## Computed maximum shift of a host atom and maximum gap near the Fermi level for oxygen interstitials

This table gives the maximum shift of a host atom and maximum gap near the Fermi level of 10 oxygen interstitials. All values were calculated with PBE using GPAW.

```
crystal    crystal structure                                                                   defect  max. shift of a host atom (Å)  max. gap near the Fermi level (eV)
SiGe2                     Pm                                         O interstitial, cell of 25 atoms                           0.46                               0.291
Si                  I4_1/amd  O interstitial, +1% biaxial strain in the (001) plane, cell of 33 atoms                           0.42                               0.553
SnO2                P4_2/mnm  O interstitial, +3% biaxial strain in the (001) plane, cell of 25 atoms                           0.73                               0.626
HfSn3C4                P-43m                                         O interstitial, cell of 33 atoms                           0.48                               1.288
Ge3N4                   P31c                                         O interstitial, cell of 29 atoms                           0.47                               1.423
Al3InN4                P-43m                                         O interstitial, cell of 33 atoms                           0.66                               1.810
Ba2TiSnO6              Fm-3m                                         O interstitial, cell of 31 atoms                           0.55                               2.731
Al3InO6                   R3                                         O interstitial, cell of 41 atoms                           0.66                               3.012
AlN                   I4/mmm  O interstitial, −2% biaxial strain in the (001) plane, cell of 33 atoms                           0.62                               4.443
SiO2                     I-4                                         O interstitial, cell of 37 atoms                           1.07                               4.492
```

The maximum shift of a host atom and the maximum gap near the Fermi level mostly rise together in this table: a larger maximum shift of a host atom usually goes with a larger maximum gap near the Fermi level. This does not hold for the O interstitial in SnO2 and the O interstitial in Ba2TiSnO6. Although the maximum shift of a host atom of the O interstitial in SnO2 is larger (0.73 Å compared with 0.55 Å), its maximum gap near the Fermi level of 0.626 eV is smaller than the 2.731 eV of the O interstitial in Ba2TiSnO6.

The maximum gap near the Fermi level ranges from 0.291 eV for the O interstitial in SiGe2 to 4.492 eV for the O interstitial in SiO2. The mean maximum gap near the Fermi level is 3.088 eV among the 3 crystals that contain aluminium and 1.629 eV among the others.